### Notes on shortest interatomic distance and minimum direct gap of crystals that contain silicon

For 9 crystals that contain silicon I calculated the shortest interatomic distance and minimum direct gap with PBE, using the unnamed code. The results are in the table.

```
crystal     structure  shortest distance (Å)  minimum direct gap (eV)
ZnSiP2   chalcopyrite                  2.272                     1.36
Si3N4          P6_3/m                  1.743                     4.45
SiO2           P6_222                  1.623                     5.73
SiC              Pnma                  1.840                     3.05
SiO2           P3_121                  1.625                     6.01
SiC            P6_422                  1.940                     3.00
MoSi2          P6_222                  2.563                     0.52
Mg2Si           Fm-3m                  2.756                     1.84
SiS2            I-42d                  2.154                     3.29
```

Of all entries, Mg2Si comes out with the largest shortest interatomic distance (2.756 Å). The smallest shortest interatomic distance is that of SiO2 (P6_222), at 1.623 Å. Sorting by shortest interatomic distance roughly reverses the order by minimum direct gap, since larger shortest interatomic distances tend to come with smaller minimum direct gaps. An exception is SiO2 (P3_121): its shortest interatomic distance is larger than that of SiO2 (P6_222) (1.625 Å against 1.623 Å), yet its minimum direct gap is larger (6.01 eV against 5.73 eV).